Computed formation energy and minimum direct gap for a set of crystals of space group R3m

The formation energy and minimum direct gap in this table belong to 12 crystals of space group R3m and result from calculations with r2SCAN in GPAW 26.7.0.

| crystal | formation energy (eV/atom) | minimum direct gap (eV) |
|---|---|---|
| CsYBr2Cl2 | -2.3243 | 4.557 |
| NaNbO3 | -2.7499 | 4.135 |
| HfSiSn2O8 | -2.2194 | 3.594 |
| InGe3H3O6 | -1.0175 | 2.712 |
| ZnPbS2 | -0.7264 | 2.056 |
| BeHgS2 | -0.5977 | 1.228 |
| HfGe2Sn | 0.2079 | 0.706 |
| Na2Ti3Cl8 | -1.8463 | 0.640 |
| ZnInSbTe | -0.3710 | 0.632 |
| InBAsP | 0.2005 | 0.328 |
| SnPbSeS | -0.5345 | 0.247 |
| HgCdTe2 | -0.3938 | 0.231 |

- In general, a higher formation energy goes with a smaller minimum direct gap in this table.
- The tendency breaks for HfGe2Sn and SnPbSeS. With 0.2079 eV/atom against -0.5345 eV/atom, the formation energy of HfGe2Sn is higher, yet its minimum direct gap (0.706 eV) is larger than that of SnPbSeS (0.247 eV).
- The 3 crystals that contain oxygen have a mean formation energy of -1.9956 eV/atom. The others average -0.7095 eV/atom.
- Of all entries, HfGe2Sn shows the highest formation energy (0.2079 eV/atom) and NaNbO3 the lowest (-2.7499 eV/atom).